Films with (11-20) faces, calculated electron affinity, ionisation energy and band gap

The table lists electron affinity, ionisation energy and band gap for 13 films with (11-20) faces. All values were calculated with HSE06+D3(BJ) in VASP. The geometries used here come from a prior r2SCAN relaxation.

| crystal | crystal structure | film | electron affinity (eV) | ionisation energy (eV) | band gap (eV) |
|---|---|---|---|---|---|
| ZnSe(11-20) | wurtzite | 8.1 Å | 3.3 | 6.490 | 3.23 |
| Ga3In2As4P(11-20) | R3m | 4.1 Å | 3.4 | 5.678 | 2.33 |
| BaAgAs(11-20) | P6_3/mmc | 6.8 Å | 3.4 | 3.915 | 0.51 |
| ZnHgTeSe(11-20) | P3m1 | 4.3 Å | 3.4 | 6.187 | 2.78 |
| Ga2InSbAs2(11-20) | P3m1 | 4.3 Å | 3.5 | 5.525 | 2.07 |
| In3P2N(11-20) | P3m1 | 3.9 Å | 3.5 | 6.014 | 2.55 |
| In2SbP(11-20) | P3m1 | 8.9 Å | 3.7 | 5.302 | 1.65 |
| Cd2PCl(11-20) | R3m | 10.8 Å | 3.7 | 5.340 | 1.65 |
| Al2GaIn2P5(11-20) | R3m | 8.0 Å | 3.8 | 5.916 | 2.10 |
| ZnHgTeS(11-20) | P3m1 | 6.5 Å | 3.9 | 6.157 | 2.29 |
| InGaZnO4(11-20) | R3m | 8.2 Å | 4.1 | 7.123 | 3.04 |
| CdHgSeS(11-20) | R3m | 8.6 Å | 4.3 | 6.195 | 1.89 |
| ZnCdO2(11-20) | P3m1 | 10.1 Å | 4.6 | 6.599 | 2.02 |

- A higher ionisation energy tends to go with a larger band gap. This is a tendency, not a strict rule.
- Compare CdHgSeS(11-20) with Ga3In2As4P(11-20). The ionisation energy is 6.195 eV for CdHgSeS(11-20) and 5.678 eV for Ga3In2As4P(11-20). The band gap is 1.89 eV for CdHgSeS(11-20) and 2.33 eV for Ga3In2As4P(11-20), so CdHgSeS(11-20) has the smaller band gap despite its higher ionisation energy.
- The band gap ranges from 0.51 eV for BaAgAs(11-20) to 3.23 eV for ZnSe(11-20).